### Crystals that contain ruthenium: calculated maximum zone-centre phonon frequency without LO shift and density

For 8 crystals that contain ruthenium, the maximum zone-centre phonon frequency without LO shift and density listed here were calculated with optB88-vdW, using CP2K 2026.2.

```
crystal    structure  max. phonon at Γ, no LO shift (cm⁻¹)  density (g/cm³)
RuB2            Pmmn                                   797             7.43
SrRuN2        P4/nmm                                   694             6.12
SrRu2O6        P-31m                                   639             5.13
Al6CuRu2        C2/m                                   418             5.52
TiAlIrRu        P4mm                                   395            10.75
TiRu       CsCl type                                   213             8.49
GaRu       CsCl type                                   205            10.11
NbRu3     Cu3Au type                                   195            10.99
```

A higher maximum zone-centre phonon frequency without LO shift is, for the most part, accompanied by a lower density. One exception is RuB2: its maximum zone-centre phonon frequency without LO shift is higher than that of SrRu2O6 (797 cm⁻¹ against 639 cm⁻¹), yet its density, 7.43 g/cm³, is higher than that of SrRu2O6, 5.13 g/cm³. Across the table, the density is highest for NbRu3 (10.99 g/cm³) and lowest for SrRu2O6 (5.13 g/cm³).